The table below lists the density of states near the Fermi level and maximum atomic spin moment of 9 films with (001) faces. All values were calculated with PBE in FLEUR. The structures used here had been relaxed beforehand with a different method, PBEsol.

```json
[
  {"crystal": "Co2PtIr(001)", "crystal structure": "–", "film": "9 Å, Pt at the surface", "DOS within 0.2 eV of the Fermi level (states/eV per atom)": 1.453, "max. spin moment of an atom (μB)": 1.9},
  {"crystal": "CoCu(001)", "crystal structure": "–", "film": "7 Å, Co at the surface", "DOS within 0.2 eV of the Fermi level (states/eV per atom)": 1.178, "max. spin moment of an atom (μB)": 1.9},
  {"crystal": "Ni(001)", "crystal structure": "fcc", "film": "5.2 Å", "DOS within 0.2 eV of the Fermi level (states/eV per atom)": 1.567, "max. spin moment of an atom (μB)": 0.8},
  {"crystal": "MnAu2(001)", "crystal structure": "I4/mmm", "film": "8.7 Å", "DOS within 0.2 eV of the Fermi level (states/eV per atom)": 0.572, "max. spin moment of an atom (μB)": 4.1},
  {"crystal": "Fe(001)", "crystal structure": "bcc", "film": "10.1 Å", "DOS within 0.2 eV of the Fermi level (states/eV per atom)": 1.178, "max. spin moment of an atom (μB)": 2.9},
  {"crystal": "Cr5Ni2(001)", "crystal structure": "–", "film": "10 Å, Ni at the surface", "DOS within 0.2 eV of the Fermi level (states/eV per atom)": 1.224, "max. spin moment of an atom (μB)": 0.0},
  {"crystal": "CoCu2(001)", "crystal structure": "I4/mmm", "film": "22.0 Å", "DOS within 0.2 eV of the Fermi level (states/eV per atom)": 0.821, "max. spin moment of an atom (μB)": 1.6},
  {"crystal": "Mn3Cd2S5(001)", "crystal structure": "–", "film": "12 Å, Cd at the surface", "DOS within 0.2 eV of the Fermi level (states/eV per atom)": 0.440, "max. spin moment of an atom (μB)": 3.9},
  {"crystal": "Co2Pd3(001)", "crystal structure": "–", "film": "10 Å, Co at the surface", "DOS within 0.2 eV of the Fermi level (states/eV per atom)": 1.204, "max. spin moment of an atom (μB)": 2.1}
]
```

The density of states near the Fermi level and the maximum atomic spin moment move mostly in opposite directions: a higher density of states near the Fermi level usually goes with a smaller maximum atomic spin moment. Compare Co2Pd3(001) with CoCu2(001): although Co2Pd3(001) has the higher density of states near the Fermi level, 1.204 states/eV per atom as opposed to 0.821 states/eV per atom, its maximum atomic spin moment (2.1 μB) is larger than that of CoCu2(001) (1.6 μB). The largest maximum atomic spin moment in this set belongs to MnAu2(001) (4.1 μB) and the smallest to Cr5Ni2(001) (0.0 μB).